# Calculated net spin moment per atom and density of states near the Fermi level of crystals of space group P-6m2

For 10 crystals of space group P-6m2, the table gives net spin moment per atom and density of states near the Fermi level as calculated with LDA in FLEUR. All structures come from an earlier relaxation with PBEsol, a different method.

```
crystal     net moment per atom (μB)  DOS within 0.2 eV of the Fermi level (states/eV per atom)
TiTa2CN2                       0.000                                                        0.7
Fe5Ni                          0.000                                                        1.4
LaNi4Cu                        0.000                                                        1.0
CoRu5                          0.150                                                        0.9
Fe2TeSe                        0.714                                                        1.0
Mn2CoNiGe2                     0.841                                                        0.8
Mn2ZnCoGe2                     0.842                                                        0.7
Mn2CoRuGe2                     0.865                                                        0.7
Mn2CoIrGe2                     0.907                                                        0.8
Co3Rh                          1.285                                                        1.4
```

For the 6 crystals that contain cobalt, the mean net spin moment per atom comes to 0.815 μB. The other crystals give a mean of 0.178 μB. Here, knowing the density of states near the Fermi level of a crystal says little about its net spin moment per atom.